### Calculated heat capacity at 300 K and electronic permittivity of crystals that contain aluminium

PBEsol calculations in VASP 6.6.1 give the heat capacity at 300 K and electronic permittivity of the 11 crystals that contain aluminium listed here.

| crystal | isobaric heat capacity at 300 K (J/(K·mol of atoms)) | electronic relative permittivity |
|---|---|---|
| AlPSe4 (I-4) | 23 | 7.307 |
| AlAs (wurtzite) | 22 | 9.537 |
| Al2AsP (P-4m2) | 21 | 8.915 |
| GaAlP2 (R3m) | 21 | 9.466 |
| YAlN2 (P3m1) | 19 | 6.255 |
| AlCu3Rh2O6 (C2/m) | 18 | 8.950 |
| ScAlO3 (R3c) | 18 | 4.242 |
| LiAlO2 (R-3m) | 17 | 3.113 |
| VAlO4 (Cmcm) | 17 | 4.142 |
| Al3InN4 (Cm) | 17 | 5.251 |
| Al3InN4 (Pm) | 17 | 5.262 |

Electronic permittivity and heat capacity at 300 K tend to rise together, with a higher electronic permittivity mostly paired with a higher heat capacity at 300 K. Against this tendency, GaAlP2 has a higher electronic permittivity than AlPSe4 (9.466 against 7.307) and yet a lower heat capacity at 300 K (21 J/(K·mol of atoms) against 23 J/(K·mol of atoms)). The 3 crystals that contain phosphorus have a mean electronic permittivity of 8.563, the others one of 5.844.